# Crystals that contain carbon and their calculated c-axis Drude plasma energy and mean nearest-neighbour distance

Listed here are 18 crystals that contain carbon with their c-axis Drude plasma energy and mean nearest-neighbour distance, calculated at the PBEsol level using Quantum ESPRESSO.

```
crystal          c-axis Drude plasma energy (eV)  mean nearest-neighbour distance (Å)
TiVC (R3m)                                  4.57                                 2.03
Ti2CN (P-6m2)                               5.88                                 2.03
TiVMoC2 (R3m)                               4.23                                 2.07
CrWCN (P3m1)                                5.03                                 2.08
ReC2 (P6_3/mmc)                             7.32                                 2.11
AlWAsC (P3m1)                               8.95                                 2.13
TiTaCN (R3m)                                5.43                                 2.15
Nb2VCN2 (P-6m2)                             1.67                                 2.15
ZrTiC (R3m)                                 2.88                                 2.17
TaAlC2 (R-3m)                               4.67                                 2.17
TaNbCN (R3m)                                4.70                                 2.18
MoC (WC type)                               3.95                                 2.18
TiNbCN (P3m1)                               3.07                                 2.19
HfNbCN (P3m1)                               4.38                                 2.22
HfTaCN (P3m1)                               5.03                                 2.25
ZrTaCN (P3m1)                               5.24                                 2.25
HfTaC2 (P4/mmm)                             6.86                                 2.25
VWMoC (P3m1)                                1.81                                 2.32
```

The c-axis Drude plasma energy ranges from 1.67 eV for Nb2VCN2 to 8.95 eV for AlWAsC. No clear trend links the mean nearest-neighbour distances in the table to the c-axis Drude plasma energies.